The table lists ionisation energy and band gap for 17 films with (110) faces that contain nitrogen, all calculated at the HSE06@PBE level with GPAW. Before these calculations, all structures had been relaxed using PBE.

| crystal | crystal structure | film | ionisation energy (eV) | band gap (eV) |
|---|---|---|---|---|
| LiSi2N3(110) | Cmc2_1 | 4.6 Å | 6.10 | 4.5 |
| GaInN2(110) | I-42d | 3.4 Å | 6.35 | 2.3 |
| Al2Ga2PN3(110) | Fmm2 | 4.8 Å | 5.28 | 1.8 |
| Li2Zn3InN3(110) | – | 10 Å, In at the surface | 4.94 | 1.7 |
| Ge2N2O(110) | Imm2 | 11.8 Å | 7.72 | 2.9 |
| Al2B5N7(110) | – | 9 Å, Al at the surface | 3.78 | 1.4 |
| MgHfN2(110) | I-42d | 5.1 Å | 4.61 | 2.2 |
| BN(110) | zinc blende | 16.7 Å | 7.62 | 4.0 |
| Al2Ga3N5(110) | – | 8 Å, Al at the surface | 6.25 | 2.7 |
| MgSiN2(110) | I-42d | 6.5 Å | 6.15 | 3.6 |
| Si2N2O(110) | Cmc2_1 | 18.9 Å | 7.71 | 5.2 |
| GaN(110) | – | 8 Å, Ga at the surface | 6.60 | 2.6 |
| NaGe2N3(110) | Cmc2_1 | 15.1 Å | 5.54 | 3.2 |
| AlN(110) | zinc blende | 6.2 Å | 6.68 | 3.7 |
| YN(110) | rock salt | 6.9 Å | 3.55 | 1.9 |
| LiNO2(110) | Imm2 | 13.9 Å | 7.56 | 4.0 |
| LiZnN(110) | half-Heusler | 10.4 Å | 4.66 | 1.5 |

A larger band gap tends to come with a higher ionisation energy in this set. Compare LiSi2N3(110) with Ge2N2O(110). The band gap of LiSi2N3(110) is 4.5 eV, that of Ge2N2O(110) 2.9 eV, and yet the ionisation energy of LiSi2N3(110) (6.10 eV) is lower than that of Ge2N2O(110) (7.72 eV).

Likewise for NaGe2N3(110) against GaInN2(110): the band gap of NaGe2N3(110) is larger, 3.2 eV against 2.3 eV, yet its ionisation energy is lower, 5.54 eV against 6.35 eV. Averaged over the 3 crystals that contain silicon, the band gap is 4.4 eV, against 2.6 eV for the rest.